# Computed band gap and mean nearest-neighbour distance for crystals of space group I-4

The following table holds calculated band gap and mean nearest-neighbour distance for 10 crystals of space group I-4. The unnamed code was used with PBEsol for all of them.

```
crystal     band gap (eV)  mean nearest-neighbour distance (Å)
In2HgTe4            0.496                                 2.81
Lu4GeSnTe2          0.206                                 2.78
MgCdPb2As4          0.000                                 2.64
LiIn2AgSe4          0.765                                 2.56
CaAlGaSe4           2.313                                 2.47
LiGa2AgSe4          1.221                                 2.45
LiAl2AgSe4          2.010                                 2.44
CdAgAuSiS4          0.556                                 2.28
ZrHfGeSnO8          3.435                                 1.93
HfGe5N8             1.443                                 1.86
```

No crystal in the table has a mean nearest-neighbour distance above that of In2HgTe4, which is 2.81 Å. No crystal has one below that of HfGe5N8, which is 1.86 Å. Compare the mean nearest-neighbour distance with the band gap. Where the mean nearest-neighbour distance is larger, the band gap tends to be smaller. The tendency does not hold for CaAlGaSe4 and CdAgAuSiS4. The mean nearest-neighbour distance of CaAlGaSe4 is 2.47 Å, that of CdAgAuSiS4 is 2.28 Å. The band gap of CaAlGaSe4 is 2.313 eV, that of CdAgAuSiS4 is 0.556 eV, so it is larger for CaAlGaSe4. In2HgTe4 and MgCdPb2As4 are another exception. In2HgTe4 has the larger mean nearest-neighbour distance, with 2.81 Å against 2.64 Å. Yet its band gap of 0.496 eV is larger than that of MgCdPb2As4, which is 0.000 eV. The mean nearest-neighbour distance rises steadily in the series LiAl2AgSe4 2.44 Å, LiGa2AgSe4 2.45 Å, LiIn2AgSe4 2.56 Å. Here one element is replaced by heavier members of its group. With PBEsol, calculated band gaps usually come out below the measured values.